Computed net spin moment per atom and mean nearest-neighbour distance across films with (001) faces

The values below are net spin moment per atom and mean nearest-neighbour distance of 8 films with (001) faces, computed with PBE as implemented in Quantum ESPRESSO.

```
crystal        crystal structure                     film  net moment per atom (μB)  mean nearest-neighbour distance (Å)
Sr2VO4(001)               I4/mmm                    6.4 Å                       0.1                                2.145
Ni2Ag3(001)                    –  10 Å, Ni at the surface                       0.2                                2.703
VO2(001)                P4_2/mnm                    5.7 Å                       0.3                                1.780
CoRh2(001)                     –  12 Å, Co at the surface                       0.8                                2.578
AlCo2Ru2(001)                  –   7 Å, Co at the surface                       1.2                                2.534
TiFe2O5(001)                Cmcm                   15.2 Å                       1.2                                1.905
Co(001)                      fcc                    7.0 Å                       1.7                                2.439
Fe2Co(001)                  Fmmm                   12.1 Å                       2.4                                2.435
```

Of all entries, Ni2Ag3(001) has the largest mean nearest-neighbour distance, 2.703 Å, and VO2(001) the smallest, 1.780 Å. In this table, mean nearest-neighbour distance and net spin moment per atom show no clear relation.